## Computed band gap and lattice parameter a of selected crystals of space group P-43m that contain nitrogen

Table contents: band gap and lattice parameter a of 9 crystals of space group P-43m that contain nitrogen, from SCAN calculations performed with VASP.

| crystal | band gap (eV) | a (Å) |
|---|---|---|
| Ga4SbN3 | 0.000 | 4.944 |
| Sc3InN4 | 2.651 | 4.900 |
| B4PN3 | 2.158 | 3.880 |
| ScIn3N4 | 1.392 | 4.961 |
| AlB3N4 | 4.141 | 3.817 |
| Ga4AsN3 | 0.000 | 4.798 |
| In4AsN3 | 0.000 | 5.266 |
| Ga4As3N | 0.000 | 5.376 |
| B4P3N | 0.749 | 4.319 |

Among the listed crystals, lattice parameter a is largest for Ga4As3N (5.376 Å) and smallest for AlB3N4 (3.817 Å). A larger lattice parameter a is mostly accompanied by a smaller band gap. ScIn3N4 deviates from this trend: its lattice parameter a (4.961 Å) exceeds that of Ga4AsN3 (4.798 Å), yet its band gap (1.392 eV) is larger than that of Ga4AsN3 (0.000 eV). Mean lattice parameter a: 4.005 Å for the 3 crystals that contain boron, 5.041 Å for the rest. Despite similar lattice parameter a (4.944 Å for Ga4SbN3, 4.900 Å for Sc3InN4), the band gap differs markedly: 0.000 eV against 2.651 eV.